## Computed formation energy and band gap: crystals that contain yttrium

The formation energy and band gap shown here for 18 crystals that contain yttrium are calculated values. CP2K 2026.2 was used, with LDA as the method. Unlike the other columns, the mean atomic mass follows directly from the formula.

```json
[
  {"crystal": "YSc7N8 (P4/mmm)", "formation energy (eV/atom)": -2.346, "band gap (eV)": 0.0, "mean atomic mass (u)": 32.23},
  {"crystal": "YSc4N5 (C2/m)", "formation energy (eV/atom)": -2.323, "band gap (eV)": 0.0, "mean atomic mass (u)": 33.88},
  {"crystal": "YScN2 (R-3m)", "formation energy (eV/atom)": -2.234, "band gap (eV)": 0.0, "mean atomic mass (u)": 40.47},
  {"crystal": "YScN2 (I4_1/amd)", "formation energy (eV/atom)": -2.219, "band gap (eV)": 0.0, "mean atomic mass (u)": 40.47},
  {"crystal": "YScN2 (P4/mmm)", "formation energy (eV/atom)": -2.196, "band gap (eV)": 0.0, "mean atomic mass (u)": 40.47},
  {"crystal": "YSc2AlN4 (R3m)", "formation energy (eV/atom)": -2.041, "band gap (eV)": 0.0, "mean atomic mass (u)": 32.73},
  {"crystal": "YAs (rock salt)", "formation energy (eV/atom)": -1.661, "band gap (eV)": 0.0, "mean atomic mass (u)": 81.91},
  {"crystal": "Y2ScInN4 (P2/m)", "formation energy (eV/atom)": -1.650, "band gap (eV)": 0.6, "mean atomic mass (u)": 49.20},
  {"crystal": "YScAs2 (P4/mmm)", "formation energy (eV/atom)": -1.536, "band gap (eV)": 0.0, "mean atomic mass (u)": 70.93},
  {"crystal": "YAl2InN4 (P3m1)", "formation energy (eV/atom)": -1.233, "band gap (eV)": 1.4, "mean atomic mass (u)": 39.21},
  {"crystal": "YInN2 (P4/mmm)", "formation energy (eV/atom)": -1.057, "band gap (eV)": 0.0, "mean atomic mass (u)": 57.94},
  {"crystal": "LaYTe6 (Amm2)", "formation energy (eV/atom)": -1.035, "band gap (eV)": 0.0, "mean atomic mass (u)": 124.18},
  {"crystal": "YAsTeSe (R3m)", "formation energy (eV/atom)": -0.668, "band gap (eV)": 0.0, "mean atomic mass (u)": 92.60},
  {"crystal": "YVAs4 (Pmn2_1)", "formation energy (eV/atom)": -0.615, "band gap (eV)": 0.0, "mean atomic mass (u)": 73.26},
  {"crystal": "YMgGe (Cmcm)", "formation energy (eV/atom)": -0.604, "band gap (eV)": 0.0, "mean atomic mass (u)": 61.95},
  {"crystal": "Y6AlPbC2 (P4/mmm)", "formation energy (eV/atom)": -0.586, "band gap (eV)": 0.0, "mean atomic mass (u)": 79.16},
  {"crystal": "Y4GaSb (R-3m)", "formation energy (eV/atom)": -0.543, "band gap (eV)": 0.0, "mean atomic mass (u)": 91.18},
  {"crystal": "YIn7N8 (P4/mmm)", "formation energy (eV/atom)": -0.289, "band gap (eV)": 0.0, "mean atomic mass (u)": 62.79}
]
```

Among the listed crystals, the formation energy is highest for YIn7N8, at -0.289 eV/atom, and lowest for YSc7N8, at -2.346 eV/atom. Crystals with a higher mean atomic mass tend to have a higher formation energy as well. This does not hold for every pair. LaYTe6 has a higher mean atomic mass than YIn7N8 (124.18 u against 62.79 u), but a lower formation energy (-1.035 eV/atom against -0.289 eV/atom). A further exception is seen for YAs and YMgGe, where YAs has the higher mean atomic mass (81.91 u vs. 61.95 u) while its formation energy, -1.661 eV/atom, is lower than that of YMgGe, -0.604 eV/atom. Among the listed crystals, 8 contain scandium. Their mean formation energy is -2.068 eV/atom, against -0.829 eV/atom for the others.